Computed maximum gap near the Fermi level, distance to the site's neighbours and change in volume per atom in point defects in crystals that contain silicon

For 13 point defects in crystals that contain silicon, the maximum gap near the Fermi level, distance to the site's neighbours and change in volume per atom were calculated with PBE, using the unnamed code. The values are collected below.

\begin{tabular}{lrrrrr}
\hline
crystal & crystal structure & defect & max. gap near the Fermi level (eV) & mean distance to neighbours (Å) & change in volume (\%) \\
\hline
SiGe & wurtzite & P-doped, cell of 48 atoms & 0.24 & 2.37 & -0.553 \\
Si2Ge & Cm & 3.12\% P & 0.44 & 2.39 & -0.368 \\
Cs3La3Si2I4 & Cc & Ca-doped, cell of 24 atoms & 0.57 & 3.03 & -0.145 \\
SiSn3C4 & Amm2 & 25\% B & 0.85 & 1.84 & -1.615 \\
Si4SnC5 & P3m1 & Sb-doped, cell of 70 atoms & 1.01 & 2.08 & -0.163 \\
SiO2 & rutile & P-doped, +1\% biaxial strain in the (001) plane, cell of 24 atoms & 1.37 & 2.05 & 4.057 \\
SiGeSnN4 & Pm & V-doped, cell of 28 atoms & 1.37 & 1.87 & -0.988 \\
SiC & P6\_3mc & 6.25\% N & 1.44 & 1.93 & -0.491 \\
HfSi2N4 & Cc & 4.17\% O & 1.69 & 1.75 & 0.314 \\
Si3Ge3N8 & Pm & Sb-doped, cell of 28 atoms & 1.95 & 2.03 & 3.964 \\
Si3GeO8 & C2/m & 4.17\% F & 2.60 & 1.98 & 2.573 \\
LuScSi2O7 & C2 & N-doped, cell of 33 atoms & 2.79 & 1.72 & 0.830 \\
Si2GeO6 & C2 & Bi-doped, cell of 36 atoms & 3.34 & 2.13 & 6.277 \\
\hline
\end{tabular}

Of the crystals in the table, Bi-doped Si2GeO6 has the largest change in volume per atom, 6.277 %, and SiSn3C4 with 25% B the smallest, −1.615 %. In most cases a crystal whose change in volume per atom is larger than another's also has a maximum gap near the Fermi level that is larger. One case against the tendency: Ca-doped Cs3La3Si2I4 has a change in volume per atom of −0.145 % and V-doped SiGeSnN4 one of −0.988 %, but the maximum gap near the Fermi level of Ca-doped Cs3La3Si2I4 (0.57 eV) is smaller than that of V-doped SiGeSnN4 (1.37 eV). Taking only the 4 crystals that contain oxygen, the mean change in volume per atom comes to 3.434 %, against −0.005 % for the remaining ones.